Films with (001) faces that contain oxygen, calculated band gap, ionisation energy and electron affinity

The table below lists the band gap, ionisation energy and electron affinity of 12 films with (001) faces that contain oxygen, calculated with r2SCAN in VASP. All calculations started from structures that had been relaxed with PBEsol.

```
crystal      crystal structure    film  band gap (eV)  ionisation energy (eV)  electron affinity (eV)
AgAsO2(001)                 C2   6.3 Å           2.59                   5.233                    2.64
TeO2(001)             P4_32_12   9.3 Å           2.71                   5.396                    2.68
MgO(001)             rock salt  12.6 Å           4.32                   5.475                    1.15
LiGaO2(001)           I4_1/amd   6.4 Å           1.90                   5.873                    3.97
Li2CO3(001)               C2/c   5.6 Å           5.77                   6.393                    0.62
CaTiO3(001)               Pnma  10.7 Å           3.19                   6.439                    3.25
SnO2(001)               rutile   4.8 Å           0.89                   6.499                    5.61
SiGeO4(001)            P-42_1m  11.2 Å           1.51                   6.776                    5.26
NbGaO4(001)               C2/m  18.9 Å           3.73                   7.205                    3.48
ZrO2(001)               P2_1/c   7.8 Å           4.34                   7.446                    3.11
TiO2(001)               P2_1/c   4.9 Å           3.18                   7.817                    4.64
Ta2O5(001)                C2/c  13.4 Å           3.09                   8.768                    5.68
```

On the whole, the electron affinity tended to be larger where the ionisation energy was higher. The trend did not hold for Li2CO3(001) and TeO2(001): Li2CO3(001) had the higher ionisation energy (6.393 eV, against 5.396 eV for TeO2(001)), but its electron affinity, 0.62 eV, was smaller than that of TeO2(001), 2.68 eV. We saw the same kind of deviation for ZrO2(001) and LiGaO2(001). Here ZrO2(001) showed the higher ionisation energy (7.446 eV, compared with 5.873 eV for LiGaO2(001)), but the electron affinity computed for ZrO2(001), 3.11 eV, was smaller than the 3.97 eV computed for LiGaO2(001).